**Crystals that contain iron compared by formation energies**

Using PET-OMat-S in UPET, formation energies were calculated for 12 crystals that contain iron, and the table gives the results. Unlike the other columns, the mean atomic mass comes from the formula, not from the calculations. Calculations of this kind do not show whether all of these crystals can be made, and some of them exist only on paper.

```
crystal      structure  formation energy (eV/atom)  mean atomic mass (u)
DyFePt4          P-6m2                     -0.5667                166.44
FePt              C2/m                     -0.1893                125.46
MnFe2Pd3          P2/m                     -0.1009                 80.98
Fe3Co4Pt        P4/mmm                     -0.0516                 74.79
FeNiMo            P3m1                      0.2063                 70.16
Fe2Co2NiPd        P3m1                      0.0623                 65.78
ZrFePdSi2        I-4m2                     -0.6765                 61.93
FeCo2            P-6m2                      0.0520                 57.90
MnFe3Co2Ni6         Pm                     -0.0316                 57.71
Fe2Ni3            Immm                     -0.0588                 57.55
Fe4Co3            R-3m                      0.0780                 57.17
Fe5SiB2         I4/mcm                     -0.3581                 41.12
```

Across the table, the formation energy and the mean atomic mass vary without a clear connection. FeNiMo shows the highest formation energy here (0.2063 eV/atom), ZrFePdSi2 the lowest (-0.6765 eV/atom). On average, the formation energy is 0.0446 eV/atom for the 4 crystals that contain nickel and -0.2266 eV/atom for the others.